# Table of density of states near the Fermi level and substitution energy: zinc-doped crystals

Calculated with PBEsol in SIESTA: density of states near the Fermi level and substitution energy of 10 zinc-doped crystals.

| crystal | crystal structure | defect | DOS within 0.4 eV of the Fermi level (states/eV per atom) | substitution energy (eV) |
|---|---|---|---|---|
| GaInTe2 | R-3m | Zn-doped, cell of 28 atoms | 0.319 | 0.343 |
| Ti3Al8Mo | Imm2 | Zn-doped, cell of 24 atoms | 0.563 | 0.128 |
| AlGaMo6 | Pm-3 | Zn-doped, cell of 32 atoms | 0.427 | 0.662 |
| Sc3In | Cu3Au type | Zn-doped, cell of 32 atoms | 1.399 | 0.817 |
| Ru | fcc | Zn-doped, cell of 27 atoms | 0.990 | −0.231 |
| Cr3Ga | Pm-3n | Zn-doped, cell of 32 atoms | 0.640 | 0.527 |
| InHg | R-3m | Zn-doped, +2.4% biaxial strain in the (0001) plane, cell of 32 atoms | 0.410 | 0.781 |
| AlAgTe2 | P3m1 | Zn-doped, cell of 36 atoms | 0.195 | −0.368 |
| CoTe2 | Pnnm | Zn-doped, cell of 24 atoms | 0.685 | 0.304 |
| CoSi2 | I4/mmm | Zn-doped, +1% biaxial strain in the (001) plane, cell of 24 atoms | 0.427 | 1.376 |

Here the substitution energy varies without a clear connection to the density of states near the Fermi level. Zn-doped Sc3In has the highest density of states near the Fermi level in the table, 1.399 states/eV per atom. Zn-doped AlAgTe2 has the lowest, 0.195 states/eV per atom.